# Computed maximum zone-centre phonon frequency without LO shift, minimum direct gap, Young's modulus and bulk modulus of selected crystals that contain tellurium

The table lists the maximum zone-centre phonon frequency without LO shift, minimum direct gap, Young's modulus and bulk modulus of 6 crystals that contain tellurium, calculated with PBEsol in GPAW.

| crystal | max. phonon at Γ, no LO shift (cm⁻¹) | minimum direct gap (eV) | Young's modulus (GPa) | bulk modulus (GPa) |
|---|---|---|---|---|
| Cd3TeSeS (Cm) | 264 | 0.420 | 43 | 49.38 |
| BeCd2Te2Se (P3m1) | 475 | 0.551 | 37 | 46.87 |
| BeCd2Te2S (I-4m2) | 460 | 0.951 | 57 | 53.78 |
| ZrHfTeO3 (Pmm2) | 614 | 1.353 | 69 | 39.54 |
| KLiCdTe2 (I-4m2) | 290 | 1.354 | 22 | 21.35 |
| Li2Ga2TeSe3 (C2) | 347 | 1.941 | 40 | 36.44 |

The minimum direct gap of Li2Ga2TeSe3, 1.941 eV, is the largest minimum direct gap in the set. At the other end lies Cd3TeSeS, with 0.420 eV. For the majority of entries, a larger minimum direct gap is accompanied by a lower bulk modulus. Comparing BeCd2Te2S with Cd3TeSeS gives a counterexample. The minimum direct gap of BeCd2Te2S (0.951 eV) exceeds that of Cd3TeSeS (0.420 eV), while the bulk modulus of BeCd2Te2S (53.78 GPa) is higher than that of Cd3TeSeS (49.38 GPa). With almost equal minimum direct gap, 1.353 eV for ZrHfTeO3 and 1.354 eV for KLiCdTe2, the two crystals still differ markedly in bulk modulus, at 39.54 GPa and 21.35 GPa.